The density and volume per atom given here for 10 crystals of two elements are results of AM05 calculations run in VASP 6.6.1. The mean atomic mass is given by the composition and needs no calculation.

| crystal | mean atomic mass (u) | density (g/cm³) | volume per atom (Å³) |
|---|---|---|---|
| TiO2 (P6_222) | 26.62 | 2.24 | 19.775 |
| TiSi2 (Fddd) | 34.68 | 4.21 | 13.691 |
| GeO2 (P6_222) | 34.88 | 3.51 | 16.478 |
| Al2Cu (I4/mcm) | 39.17 | 4.51 | 14.426 |
| ScCu (CsCl type) | 54.25 | 5.41 | 16.656 |
| HfO2 (Pca2_1) | 70.16 | 10.71 | 10.883 |
| Pd2Ge (P6_3/mmc) | 95.16 | 10.86 | 14.555 |
| AlAg7 (Fm-3m) | 97.76 | 9.88 | 16.436 |
| Nb3Bi (Pm-3n) | 121.92 | 10.89 | 18.598 |
| AgPt3 (Cu3Au type) | 173.28 | 18.96 | 15.177 |

The table shows no clear relation between the volume per atom and the density. Density follows from two quantities, the mean atomic mass and the volume per atom. It is their ratio. For a mass in u and a volume in Å³, the factor 1.6605 converts this ratio to g/cm³. Of all entries, TiO2 has the largest volume per atom (19.775 Å³) and HfO2 the smallest volume per atom (10.883 Å³).